Crystals that contain silicon: density of states near the Fermi level and Fermi velocity

Listed below are 7 crystals that contain silicon with their density of states near the Fermi level and Fermi velocity, as computed with PBEsol in SIESTA.

```
crystal     structure  DOS within 0.2 eV of the Fermi level (states/eV per atom)  mean Fermi velocity (×10⁵ m/s)
TiVSi2           Immm                                                        0.6                            4.16
PdSiC    half-Heusler                                                        0.5                            5.32
TaNiSi   half-Heusler                                                        0.7                            3.88
ZrNbSi2          Immm                                                        0.4                            6.07
PtSiC    half-Heusler                                                        0.4                            5.58
NiSiC    half-Heusler                                                        0.3                            4.94
ZrTiSi2          Pmmm                                                        0.5                            4.71
```

The Fermi velocity is highest for ZrNbSi2, at 6.07 ×10⁵ m/s, and lowest for TaNiSi, at 3.88 ×10⁵ m/s. Where the density of states near the Fermi level is higher, the Fermi velocity is mostly lower. ZrNbSi2 and NiSiC are one exception. ZrNbSi2 has the higher density of states near the Fermi level of the two, 0.4 states/eV per atom compared with 0.3 states/eV per atom, while its Fermi velocity, 6.07 ×10⁵ m/s, is higher than that of NiSiC, 4.94 ×10⁵ m/s. Moving one element down its group gives the series NiSiC 4.94 ×10⁵ m/s, PdSiC 5.32 ×10⁵ m/s, PtSiC 5.58 ×10⁵ m/s, along which the Fermi velocity rises throughout.